Using Quantum ESPRESSO and PBEsol, the net spin moments per atom were calculated for 16 crystals that contain iron, as listed in the table below. Before these calculations, all structures had been relaxed with PBE. The mean atomic mass needs no calculation, since the formula alone fixes it.

```
crystal      structure  mean atomic mass (u)  net moment per atom (μB)
FeNi9Pt2          Cmmm                    81                     0.823
Fe2NiPt           Cmmm                    91                     1.648
FeCo           WC type                    57                     2.071
FeCo         CsCl type                    57                     2.288
MnFe2Co2Ni7       Pmmm                    58                     1.360
MnFeNi9Pt         P4mm                    70                     1.015
CsFeTe2           C2/c                   111                     0.000
Fe2CoRhN        P4/mmm                    58                     1.432
Fe8Co7Ni        P4/mmm                    57                     2.250
FeNi9Pt2        P4/mmm                    81                     0.806
Al2FeCo3         P-3m1                    48                     0.839
FePb             P2_13                   132                     1.265
FeCo3             C2/m                    58                     1.885
Fe5Si3        P6_3/mcm                    45                     0.970
Sr3ZnFe2O6      P4/mmm                    45                     0.542
NbFeO4           I-4m2                    35                     0.810
```

Of all the crystals listed, FeCo (CsCl type) comes out with the largest net spin moment per atom (2.288 μB), while CsFeTe2 has the smallest (0.000 μB). In this table, the net spin moment per atom and the mean atomic mass show no clear relation. For the 7 crystals that contain cobalt, the mean net spin moment per atom is 1.732 μB, while the other crystals average 0.875 μB. FeNi9Pt2 (Cmmm) and NbFeO4 have nearly the same net spin moment per atom (0.823 μB and 0.810 μB) but clearly different mean atomic masses (81 u and 35 u).